Results for crystals that contain nickel: net spin moment per atom and maximum atomic orbital moment

Below: net spin moment per atom and maximum atomic orbital moment for 9 crystals that contain nickel, as calculated with PBEsol+SOC in VASP 6.6.1. Geometry: relaxed with PBEsol prior to the calculations recorded here.

| crystal | net moment per atom (μB) | max. orbital moment of an atom (μB) |
|---|---|---|
| CrNiGe (P6_3/mmc) | 0.6 | 0.01 |
| Ga2CoNi (P4/mmm) | 0.0 | 0.01 |
| MnNi3 (Cu3Au type) | 1.1 | 0.02 |
| NiCl3 (R-3c) | 0.2 | 0.04 |
| Ni2Pt (CdI2 type) | 0.5 | 0.06 |
| FeNi2 (CdI2 type) | 1.2 | 0.06 |
| Ni2Pd (CdI2 type) | 0.6 | 0.07 |
| NiF3 (R-3) | 0.3 | 0.09 |
| Co2NiPt (P4/mmm) | 1.1 | 0.09 |

Across these crystals, the net spin moment per atom showed no clear dependence on the maximum atomic orbital moment. Of the crystals in the table, FeNi2 had the largest net spin moment per atom (1.2 μB) and Ga2CoNi the smallest net spin moment per atom (0.0 μB).